Calculated formation energy, band gap and density of crystals that contain zinc

I calculated formation energy, band gap and density for 10 crystals that contain zinc with PBE+D3(BJ), using VASP 6.6.1. The results are collected in the table below.

| crystal | structure | formation energy (eV/atom) | band gap (eV) | density (g/cm³) |
|---|---|---|---|---|
| ZnCu | CsCl type | -0.092 | 0.00 | 8.63 |
| ZnCdBrN | R3m | -0.086 | 0.00 | 6.75 |
| ZnCdSnO3 | P4mm | -1.063 | 0.26 | 6.69 |
| MgZnBrN | R3m | -0.691 | 1.18 | 5.13 |
| ZnCdAs2S6 | C2 | -0.295 | 1.55 | 4.02 |
| Zn4SiGe2SnN8 | P1 | -0.348 | 1.58 | 5.88 |
| Mg3Zn2CdSe3S3 | P31m | -1.045 | 1.84 | 3.84 |
| MgZnO2 | I4_1/amd | -2.114 | 1.87 | 5.25 |
| Zn3Bi2S2Cl8 | C2/m | -0.966 | 2.69 | 4.48 |
| ZnBe3O4 | I-42m | -2.373 | 4.41 | 4.07 |

The largest value of density in this set, 8.63 g/cm³, is that of ZnCu. The smallest, 3.84 g/cm³, is that of Mg3Zn2CdSe3S3. Crystals with a larger band gap mostly have a lower density.

MgZnO2 and ZnCdAs2S6 are an exception. MgZnO2 has the larger band gap (1.87 eV against 1.55 eV). Yet its density is higher, at 5.25 g/cm³ against 4.02 g/cm³. Among the entries, 3 crystals contain sulfur. Their mean density comes to 4.11 g/cm³, while the remaining crystals give 6.06 g/cm³.